# Outward shift of the neighbours, defect formation energy, density of states near the Fermi level and maximum atomic spin moment across point defects in crystals that contain platinum

The numbers below are calculated, not measured: outward shift of the neighbours, defect formation energy, density of states near the Fermi level and maximum atomic spin moment for 7 point defects in crystals that contain platinum, obtained with PBEsol in VASP.

```
crystal     crystal structure                                                                                              defect  mean outward shift of neighbours (Å)  defect formation energy (eV)  DOS within 0.4 eV of the Fermi level (states/eV per atom)  max. spin moment of an atom (μB)
MnPtSb           half-Heusler                                                                 Sb-on-Pt antisite, cell of 24 atoms                                 0.190                          3.86                                                        0.4                             3.889
FeCo2Ni4Pt              P-4m2                                                                        Pt vacancy, cell of 31 atoms                                -0.058                          2.18                                                        1.1                             2.744
CoNiPt                   P3m1                                                                        Ni vacancy, cell of 26 atoms                                -0.010                          1.72                                                        1.2                             1.902
Fe3Pt              Cu3Au type                                                          Fe vacancy (site 1 of 2), cell of 31 atoms                                -0.051                          1.60                                                        1.1                             2.678
FePt                   P4/mmm                                                                 Fe-on-Pt antisite, cell of 32 atoms                                -0.030                          1.22                                                        0.8                             2.867
Fe2Ni3Pt3               P-4m2  Ni-on-Fe antisite (next to 4 Ni and 8 Pt), −2% biaxial strain in the (001) plane, cell of 32 atoms                                 0.003                          0.13                                                        1.0                             2.997
Co2NiPt                P4/mmm                                                                 Co-on-Ni antisite, cell of 32 atoms                                -0.005                          0.07                                                        1.2                             1.772
```

There is a general tendency for the maximum atomic spin moment to be smaller when the density of states near the Fermi level is higher, but it is a tendency, not a strict rule. Compare the Ni-on-Fe antisite in Fe2Ni3Pt3 with the Fe-on-Pt antisite in FePt. Although the Ni-on-Fe antisite in Fe2Ni3Pt3 has the higher density of states near the Fermi level, 1.0 states/eV per atom against 0.8 states/eV per atom, its maximum atomic spin moment of 2.997 μB is larger than that of the Fe-on-Pt antisite in FePt, 2.867 μB.

If you sort by maximum atomic spin moment, the Sb-on-Pt antisite in MnPtSb comes out on top with 3.889 μB and the Co-on-Ni antisite in Co2NiPt at the bottom with 1.772 μB. If you take the 3 entries that contain cobalt, their maximum atomic spin moment averages 2.139 μB. For the others the average is 3.108 μB.

These are neutral defects, with energies given for exchange of atoms with the pure elements.